Crystals of four elements: effective electron mass, minimum direct gap and effective hole mass

The effective electron mass, minimum direct gap and effective hole mass below were calculated for 10 crystals of four elements with rSCAN, using VASP. The structures were relaxed beforehand with PBEsol, a different method. The mean atomic mass is not a calculated result but follows from the formula.

| crystal | structure | electron mass (mₑ) | minimum direct gap (eV) | mean atomic mass (u) | hole mass (mₑ) |
|---|---|---|---|---|---|
| Si2GeSnO8 | Imm2 | 0.32 | 3.310 | 31.3 | 1.36 |
| AlGaIn2O6 | P-6m2 | 0.26 | 2.761 | 42.2 | 1.92 |
| Al2GaAsP2 | P3m1 | 0.34 | 2.133 | 43.4 | 0.24 |
| Ba2ZrSnO6 | P4/mmm | 0.32 | 3.201 | 58.1 | 1.26 |
| Ga2InAs2P | Imm2 | 0.06 | 0.764 | 72.5 | 0.13 |
| AlIn2Sb2P | I-4m2 | 0.06 | 0.630 | 88.5 | 0.13 |
| Zn2CdTe2Se | I-4m2 | 0.11 | 1.344 | 96.2 | 0.23 |
| Zn2HgTe2Se | I-4m2 | 0.06 | 0.667 | 110.9 | 0.15 |
| Ba4GeTe4Se | R3m | 0.36 | 1.008 | 121.1 | 0.52 |
| HgPb2Te2Se | P3m1 | 0.40 | 0.885 | 158.2 | 0.22 |

- Of all entries, Si2GeSnO8 has the largest minimum direct gap (3.310 eV) and AlIn2Sb2P the smallest minimum direct gap (0.630 eV).
- Where the effective hole mass is larger, the minimum direct gap is usually larger too.
- AlGaIn2O6 and Si2GeSnO8 are an exception. With 1.92 mₑ against 1.36 mₑ, AlGaIn2O6 has the larger effective hole mass, yet its minimum direct gap of 2.761 eV is smaller than the 3.310 eV of Si2GeSnO8.
- Averaged over the 3 crystals that contain oxygen, the minimum direct gap is 3.091 eV. For the others it is 1.062 eV.

Some of these crystals exist only on paper, and calculations like these cannot tell whether all of them can be made.